# Crystals that contain platinum: formation energy, effective electron mass, volume per atom and density

Here we have 6 crystals that contain platinum, and for each one the table lists the formation energy, effective electron mass, volume per atom and density, which we calculated with PBEsol in GPAW.

| crystal | structure | formation energy (eV/atom) | electron mass (mₑ) | volume per atom (Å³) | density (g/cm³) |
|---|---|---|---|---|---|
| Cs2PtI6 | Fm-3m | -1.051 | 0.321 | 40.00 | 5.6 |
| Rb4ZrPtBr12 | P-3m1 | -1.454 | 0.825 | 33.14 | 4.4 |
| CsPt2Se3 | R-3m | -0.647 | 0.376 | 28.04 | 7.5 |
| Rb4TiPtCl12 | P-3m1 | -1.578 | 1.080 | 27.00 | 3.5 |
| CsRbPt3S4 | Cmcm | -0.762 | 1.002 | 25.62 | 6.7 |
| Rb4TiPtH12 | P-3m1 | -0.200 | 3.716 | 15.44 | 3.6 |

There's a tendency here in the other direction. Where the effective electron mass is larger, the volume per atom is usually smaller. Not every crystal fits, though. Rb4ZrPtBr12 has an effective electron mass of 0.825 mₑ against 0.376 mₑ for CsPt2Se3, but its volume per atom, at 33.14 Å³, is larger than the 28.04 Å³ of CsPt2Se3. Among these crystals, Cs2PtI6 has the largest volume per atom, 40.00 Å³, while Rb4TiPtH12 has the smallest, 15.44 Å³. So a word of caution: whether every crystal here can be made is not something these calculations show, and a few are known only on paper.